The table below collects the density and volume per atom for 9 crystals of two elements, computed with PBEsol in VASP. As for the mean atomic mass, that's read straight off the formula rather than computed.

<table>
<tr><th>crystal</th><th>structure</th><th>mean atomic mass (u)</th><th>density (g/cm³)</th><th>volume per atom (Å³)</th></tr>
<tr><td>HfO2</td><td>Pnma</td><td>70</td><td>12.1</td><td>9.7</td></tr>
<tr><td>SrO</td><td>NiAs type</td><td>52</td><td>5.1</td><td>16.9</td></tr>
<tr><td>AuW</td><td>zinc blende</td><td>190</td><td>13.3</td><td>23.8</td></tr>
<tr><td>PbSe</td><td>Cmcm</td><td>143</td><td>8.6</td><td>27.6</td></tr>
<tr><td>BaS</td><td>CsCl type</td><td>85</td><td>5.1</td><td>27.4</td></tr>
<tr><td>CdTe</td><td>NiAs type</td><td>120</td><td>7.3</td><td>27.4</td></tr>
<tr><td>InP3</td><td>R-3m</td><td>52</td><td>4.4</td><td>19.6</td></tr>
<tr><td>AlRu</td><td>P4/mmm</td><td>64</td><td>7.9</td><td>13.4</td></tr>
<tr><td>CoSi2</td><td>P6/mmm</td><td>38</td><td>5.2</td><td>12.1</td></tr>
</table>

Of all the crystals here, PbSe gives the largest volume per atom, 27.6 Å³, and HfO2 the smallest volume per atom, 9.7 Å³. On the whole, volume per atom and mean atomic mass go up together, in the sense that crystals whose volume per atom is larger mostly have a higher mean atomic mass. One exception is SrO against HfO2: SrO has the larger volume per atom (16.9 Å³ against 9.7 Å³), yet its mean atomic mass is lower, 52 u against 70 u.